# Results for crystals of space group Pm: volume per atom and density

The following table contains calculated volume per atom and density for 8 crystals of space group Pm. The calculations were done with SevenNet-0 in SevenNet. The mean atomic mass in the table is not a result of the calculations but follows directly from the chemical formula.

| crystal | volume per atom (Å³) | density (g/cm³) | mean atomic mass (u) |
|---|---|---|---|
| ZnCdTeSe | 29.678 | 5.38 | 96.09 |
| Zn7HgTe8 | 30.359 | 5.74 | 104.94 |
| Hf2V2Si3Ge | 15.518 | 8.24 | 76.97 |
| Ni3IrSi3Ge | 13.150 | 8.29 | 65.65 |
| Ni2IrRuSi4 | 13.244 | 8.20 | 65.38 |
| Ga3InN4 | 12.742 | 6.19 | 47.50 |
| K2La2SiC3O12 | 14.728 | 3.45 | 30.61 |
| YIn3O6 | 12.957 | 6.78 | 52.94 |

Zn7HgTe8 has the largest volume per atom in the table, at 30.359 Å³, while the smallest volume per atom, 12.742 Å³, belongs to Ga3InN4. Looking at the mean atomic masses and volumes per atom together, a higher mean atomic mass is mostly accompanied by a larger volume per atom. This does not hold for Ni3IrSi3Ge and K2La2SiC3O12. Although the mean atomic mass of Ni3IrSi3Ge is higher (65.65 u compared with 30.61 u), its volume per atom of 13.150 Å³ is smaller than the 14.728 Å³ of K2La2SiC3O12.

Some of the crystals considered here exist only on paper, and these calculations do not establish whether they can be made.